## Table of change in volume per atom, distance to the site's neighbours and substitution energy for cadmium-doped crystals

Calculations with r2SCAN in the unnamed code gave the change in volume per atom, distance to the site's neighbours and substitution energy of 13 cadmium-doped crystals. These values are collected in the table.

| crystal | crystal structure | defect | change in volume (%) | mean distance to neighbours (Å) | substitution energy (eV) |
|---|---|---|---|---|---|
| SiO2 | P4_12_12 | Cd-doped, cell of 24 atoms | 10.418 | 2.1070 | 10.85 |
| Li2O | Pnma | Cd-doped, cell of 48 atoms | 6.472 | 2.3468 | 4.96 |
| Si3N4 | P6_3/m | Cd-doped, cell of 42 atoms | 3.628 | 2.0756 | 8.64 |
| GaInCuAgSe4 | I-4 | Cd-doped, cell of 32 atoms | 3.253 | 2.6541 | 0.23 |
| NaLiAg2Cl4 | Pmm2 | Cd-doped, cell of 32 atoms | 2.748 | 2.8771 | 3.18 |
| AlCo | CsCl type | Cd-doped, cell of 32 atoms | 1.906 | 2.5316 | 2.70 |
| Al2GaP3 | P3m1 | Cd-doped, cell of 24 atoms | 1.724 | 2.5189 | 1.72 |
| ZnCu2SiS4 | Pmn2_1 | Cd-doped, cell of 32 atoms | 1.686 | 2.5213 | 0.37 |
| ZnIn2SnAs4 | I-42m | Cd-doped, cell of 32 atoms | 1.445 | 2.6276 | 0.26 |
| TiTaAl2 | P2/m | Cd-doped, cell of 36 atoms | 0.717 | 2.9321 | 0.97 |
| Mg6AlSn | P-6m2 | Cd-doped, cell of 24 atoms | -0.048 | 3.1129 | 0.11 |
| In2SnTe | I-42d | Cd-doped, cell of 32 atoms | -0.813 | 2.8499 | 0.51 |
| Pt2Bi2O7 | Fd-3m | Cd-doped, cell of 44 atoms | -1.367 | 2.4446 | -0.44 |

- Cd-doped SiO2 has the largest change in volume per atom in the table, at 10.418 %. Cd-doped Pt2Bi2O7 has the smallest, at -1.367 %.
- Crystals with a larger change in volume per atom mostly have a higher substitution energy as well.
- Cd-doped GaInCuAgSe4 is an exception. Its change in volume per atom is larger than that of Cd-doped TiTaAl2, 3.253 % against 0.717 %. Yet its substitution energy is lower, 0.23 eV against 0.97 eV.
- 3 crystals in the table contain silicon. Their mean change in volume per atom is 5.244 %. The others average 1.604 %.

Each defect is neutral. Its energy assumes that atoms go to or come from the pure elements.